Formation energy, mean nearest-neighbour distance and minimum optical phonon frequency in a set of crystals that contain titanium

I calculated the formation energy, mean nearest-neighbour distance and minimum optical phonon frequency of 16 crystals that contain titanium with MACE-MPA-0 in MACE and list the results in the table below. Unlike the other columns, the mean atomic mass requires no calculation and is derived from the formula alone.

```
crystal     structure  formation energy (eV/atom)  mean nearest-neighbour distance (Å)  min. optical phonon at Γ (cm⁻¹)  mean atomic mass (u)
Ti8Al2C3N3      P-3m1                      -1.173                               2.1956                            61.05                 32.18
TiSiO4           Cmmm                      -2.942                               1.8300                           174.70                 23.32
Sr2LaTiO6       Fm-3m                      -2.928                               2.2045                          -192.04                 45.80
SrMgHfTiO6       Pmmm                      -3.041                               2.1356                          -239.06                 43.43
MgTiO3            R-3                      -3.116                               1.9137                           211.36                 24.03
Sc2TiPbO6         R32                      -2.823                               1.9856                          -312.37                 44.10
Ti7VC4            R3m                      -0.641                               2.0617                           190.06                 36.17
BaZrTiSnO6      F-43m                      -2.846                               2.1819                          -149.44                 49.11
TiSi             Cmmm                      -0.542                               2.6070                           147.83                 37.98
SrTiAl2O6      P4/mmm                      -2.747                               1.9784                          -314.58                 28.54
Ba2CaTi3O9       Cmm2                      -3.229                               2.0502                            83.55                 40.16
Ti4AlCdC2       P-6m2                      -0.668                               2.3206                            59.02                 44.36
HfTiO4          P-4m2                      -3.327                               1.9847                          -125.25                 48.39
TiWSi2Ge2          C2                      -0.289                               2.5826                           107.45                 72.19
Na2TiPbO4       I-4m2                      -1.973                               2.1522                          -401.45                 45.63
CaTiSO2          P3m1                      -2.583                               2.1374                           141.34                 30.40
```

I find the largest mean nearest-neighbour distance for TiSi and the smallest for TiSiO4, at 2.6070 Å and 1.8300 Å respectively. As a rule, though not without exceptions, the crystals with a larger mean nearest-neighbour distance are also those whose formation energy is higher.

An exception is found for Sr2LaTiO6 and Ti7VC4: the mean nearest-neighbour distance of Sr2LaTiO6 is larger (2.2045 Å against 2.0617 Å), yet its formation energy is lower (-2.928 eV/atom against -0.641 eV/atom). I find another exception in SrMgHfTiO6 and SrTiAl2O6. With 2.1356 Å against 1.9784 Å, SrMgHfTiO6 has the larger mean nearest-neighbour distance, but its formation energy is lower than that of SrTiAl2O6, at -3.041 eV/atom compared with -2.747 eV/atom. Ti8Al2C3N3 and Sr2LaTiO6 have nearly the same mean nearest-neighbour distance (2.1956 Å and 2.2045 Å) but clearly different formation energies (-1.173 eV/atom and -2.928 eV/atom).

I report imaginary phonon frequencies in this table as negative numbers. Any such value means that the structure is not stable in the given form.